Results for the mean nearest-neighbour distance, band gap and maximum zone-centre phonon frequency without LO shift of crystals that contain zinc

For 15 crystals that contain zinc, the mean nearest-neighbour distance, band gap and maximum zone-centre phonon frequency without LO shift were computed at the LDA level with the unnamed plane-wave code. The values are given in the table.

| crystal | structure | mean nearest-neighbour distance (Å) | band gap (eV) | max. phonon at Γ, no LO shift (cm⁻¹) |
|---|---|---|---|---|
| ZnAg | P4/mmm | 2.665 | 0.0 | 170.7 |
| Mn6ZnGeC2 | P4/mmm | 2.007 | 0.0 | 771.2 |
| ZnCdTeSe | R3m | 2.554 | 0.0 | 190.8 |
| Zn3CdO4 | C2/m | 2.098 | 0.5 | 519.0 |
| MgZnSe2 | P-4m2 | 2.453 | 1.8 | 312.1 |
| ZnGa | P4/mmm | 2.518 | 0.0 | 132.8 |
| Zn6WO8 | Fm-3m | 2.065 | 0.0 | 600.5 |
| ZnAl | P4/mmm | 2.585 | 0.0 | 197.6 |
| MgZn3O4 | C2/m | 2.089 | 1.8 | 536.9 |
| Cs2ZnPbBr6 | Pmm2 | 2.813 | 1.8 | 250.3 |
| LiZn | P4/mmm | 2.571 | 0.0 | 374.6 |
| Zn8SiGe2Sn | I4/mmm | 2.501 | 0.0 | 315.0 |
| MnZnNiRh | Pmmm | 2.498 | 0.0 | 293.5 |
| TiZnO3 | R-3 | 1.883 | 3.1 | 706.0 |
| Zn6TeSe3S2 | P3m1 | 2.369 | 0.3 | 333.4 |

A higher maximum zone-centre phonon frequency without LO shift was, as a rule, accompanied by a smaller mean nearest-neighbour distance. The comparison of Cs2ZnPbBr6 with ZnGa ran counter to this: a maximum zone-centre phonon frequency without LO shift of 250.3 cm⁻¹ against 132.8 cm⁻¹ came with a mean nearest-neighbour distance of 2.813 Å against 2.518 Å, so the mean nearest-neighbour distance of Cs2ZnPbBr6 was larger. LiZn and MnZnNiRh formed a further exception: the maximum zone-centre phonon frequency without LO shift of LiZn was higher (374.6 cm⁻¹ against 293.5 cm⁻¹), whereas its mean nearest-neighbour distance was larger (2.571 Å against 2.498 Å). The mean nearest-neighbour distance ranged from 1.883 Å for TiZnO3 to 2.813 Å for Cs2ZnPbBr6.

As is common for LDA, the calculated band gaps were expected to fall below measured values.